**Exercise: comparing mean nearest-neighbour distance and lattice parameter c across crystals of space group P3 that contain nitrogen**

Let us work through a set of 9 crystals of space group P3 that contain nitrogen. Their mean nearest-neighbour distance and lattice parameter c were calculated with VASP 6.6.1 at the PBE level and are listed below. Unlike the other columns, the mean atomic mass was not calculated with the method above but worked out from the formula.

```
crystal	mean nearest-neighbour distance (Å)	mean atomic mass (u)	c (Å)
BaNa2MgPNO8	1.734	27	7.300
AlGaInB3P3N3	1.798	32	5.481
TiWCN	2.043	64	5.711
Ta3NbV2N6	2.035	68	5.714
Ti2Ta3WN6	2.050	76	5.753
Hf3WMo2N6	2.101	83	5.839
Zr2HfW3N6	2.105	83	5.868
Hf3W2MoN6	2.096	90	5.855
ZrHf2W3N6	2.102	90	5.864
```

The largest mean nearest-neighbour distance in the table belongs to Zr2HfW3N6 (2.105 Å). The smallest belongs to BaNa2MgPNO8 (1.734 Å). Now compare mean nearest-neighbour distance with mean atomic mass. On the whole, the crystals with a larger mean nearest-neighbour distance are also the ones whose mean atomic mass is higher. An exception appears with Zr2HfW3N6 and Hf3W2MoN6. Although Zr2HfW3N6 has the larger mean nearest-neighbour distance (2.105 Å against 2.096 Å), its mean atomic mass of 83 u is lower than the 90 u of Hf3W2MoN6.